Here we look at 12 gallium vacancies. For each one, the table gives the maximum atomic spin moment and defect formation energy, calculated with PBEsol using VASP.

\begin{tabular}{lrrrr}
\hline
crystal & crystal structure & defect & max. spin moment of an atom (μB) & defect formation energy (eV) \\
\hline
AlGa2InO6 & Cm & Ga vacancy (site 2 of 2), cell of 29 atoms & 0.5 & 9.1 \\
Ga4GeO8 & C2/m & Ga vacancy (6-fold site), cell of 25 atoms & 0.5 & 10.0 \\
Al2Ga2InN5 & Cm & Ga vacancy (site 2 of 2), cell of 29 atoms & 0.5 & 7.5 \\
GaIn2N3 & Imm2 & Ga vacancy, cell of 29 atoms & 0.4 & 7.5 \\
GaAlN2 & Cm & Ga vacancy (site 1 of 3), cell of 35 atoms & 0.4 & 7.7 \\
GaInN2 & P-4m2 & Ga vacancy, cell of 31 atoms & 0.4 & 7.4 \\
Ga2Se3 & Cc & Ga vacancy (site 2 of 2), cell of 29 atoms & 0.2 & 1.4 \\
AlGa3In4N8 & P-4 & Ga vacancy (site 2 of 2), cell of 31 atoms & 0.2 & 7.1 \\
Ga2SeS & – & Ga vacancy (next to 1 Ga and 3 Se), sheet, cell of 35 atoms & 0.2 & 2.3 \\
AlGa5Sb6 & P3m1 & Ga vacancy (site 1 of 5), cell of 35 atoms & 0.1 & 1.9 \\
ScGaN2 & R-3m & Ga vacancy, cell of 27 atoms & 0.1 & 5.6 \\
AlGa2AsP2 & Imm2 & Ga vacancy (next to 4 P), cell of 29 atoms & 0.1 & 4.4 \\
\hline
\end{tabular}

The defect formation energy runs from 1.4 eV for the Ga vacancy in Ga2Se3 up to 10.0 eV for the Ga vacancy in Ga4GeO8. As a general tendency, the defect formation energy is higher where the maximum atomic spin moment is larger. Here is one case that does not fit: the maximum atomic spin moment is 0.2 μB for the Ga vacancy in Ga2Se3 and 0.1 μB for the Ga vacancy in ScGaN2, while the defect formation energy is 1.4 eV for the Ga vacancy in Ga2Se3 and 5.6 eV for the Ga vacancy in ScGaN2, so the Ga vacancy in Ga2Se3 has the lower defect formation energy of the two. If you take only the 5 crystals that contain indium, their defect formation energy averages 7.7 eV, compared with 4.8 eV for the rest. The defect energies are for neutral defects, with atoms exchanged with the pure elements.